This table collects the calculated maximum shift of a host atom and defect formation energy of 10 platinum interstitials in crystals that contain platinum. UPET serves for all calculations, which use PET-OMAD-S.

```json
[
  {"crystal": "Al3Pt2", "crystal structure": "P-3m1", "defect": "Pt interstitial, cell of 31 atoms", "max. shift of a host atom (Å)": 0.140, "defect formation energy (eV)": 2.2},
  {"crystal": "PtGe2", "crystal structure": "Pnnm", "defect": "Pt interstitial, cell of 25 atoms", "max. shift of a host atom (Å)": 0.594, "defect formation energy (eV)": 0.9},
  {"crystal": "GaPt5P", "crystal structure": "P4/mmm", "defect": "Pt interstitial, cell of 29 atoms", "max. shift of a host atom (Å)": 1.135, "defect formation energy (eV)": 2.9},
  {"crystal": "PtSi", "crystal structure": "Pnma", "defect": "Pt interstitial, cell of 33 atoms", "max. shift of a host atom (Å)": 0.371, "defect formation energy (eV)": 3.4},
  {"crystal": "CdPt5As", "crystal structure": "P4/mmm", "defect": "Pt interstitial, cell of 29 atoms", "max. shift of a host atom (Å)": 0.124, "defect formation energy (eV)": 1.8},
  {"crystal": "SrPtSi", "crystal structure": "P2_13", "defect": "Pt interstitial, cell of 25 atoms", "max. shift of a host atom (Å)": 0.639, "defect formation energy (eV)": 0.9},
  {"crystal": "LaPt5", "crystal structure": "P6/mmm", "defect": "Pt interstitial, cell of 37 atoms", "max. shift of a host atom (Å)": 0.533, "defect formation energy (eV)": 1.2},
  {"crystal": "PtS", "crystal structure": "P4_2/mmc", "defect": "Pt interstitial, +1.5% biaxial strain in the (001) plane, cell of 33 atoms", "max. shift of a host atom (Å)": 1.228, "defect formation energy (eV)": 2.7},
  {"crystal": "Ga7Pt3", "crystal structure": "Im-3m", "defect": "Pt interstitial, cell of 41 atoms", "max. shift of a host atom (Å)": 0.156, "defect formation energy (eV)": 0.6},
  {"crystal": "TlPt5Si", "crystal structure": "P4/mmm", "defect": "Pt interstitial, +2.25% biaxial strain in the (001) plane, cell of 29 atoms", "max. shift of a host atom (Å)": 0.180, "defect formation energy (eV)": 1.4}
]
```

Of all entries, the Pt interstitial in PtS shows the largest maximum shift of a host atom, at 1.228 Å, while the Pt interstitial in CdPt5As shows the smallest maximum shift of a host atom, at 0.124 Å. Across the table, the maximum shift of a host atom gives no clear indication of the defect formation energy. We treat the defects as neutral and take the pure elements as the source and sink of the exchanged atoms.